The table below lists the minimum optical phonon frequency, minimum direct gap, volume per atom and maximum zone-centre phonon frequency without LO shift of 6 crystals that contain sodium, all calculated with revPBE in SIESTA.

| crystal | min. optical phonon at Γ (cm⁻¹) | minimum direct gap (eV) | volume per atom (Å³) | max. phonon at Γ, no LO shift (cm⁻¹) |
|---|---|---|---|---|
| NaNbO3 (R3m) | 107.67 | 3.276 | 13.0 | 604 |
| NaRhO2 (Fd-3m) | 166.74 | 1.316 | 11.4 | 499 |
| NaBiS2 (R-3m) | 87.27 | 1.684 | 25.6 | 242 |
| NaNbS2 (P6_3/mmc) | 50.75 | 1.341 | 18.6 | 399 |
| CsNaF2 (R-3m) | 85.03 | 5.567 | 21.0 | 253 |
| Na2YAuF6 (Fm-3m) | -153.34 | 1.396 | 19.8 | 518 |

- If we order the crystals by maximum zone-centre phonon frequency without LO shift, the volume per atom mostly decreases along the list, so a higher maximum zone-centre phonon frequency without LO shift tends to come with a smaller volume per atom.
- One exception is NaNbO3 compared with NaRhO2. Its maximum zone-centre phonon frequency without LO shift of 604 cm⁻¹ exceeds the 499 cm⁻¹ of NaRhO2, while its volume per atom of 13.0 Å³ is larger than the 11.4 Å³ of NaRhO2.
- The volume per atom is largest for NaBiS2, at 25.6 Å³, and smallest for NaRhO2, at 11.4 Å³.

Some of the phonon frequencies listed in the table are negative. These are imaginary frequencies written with a minus sign, and their presence means that the structure, as given, is not stable.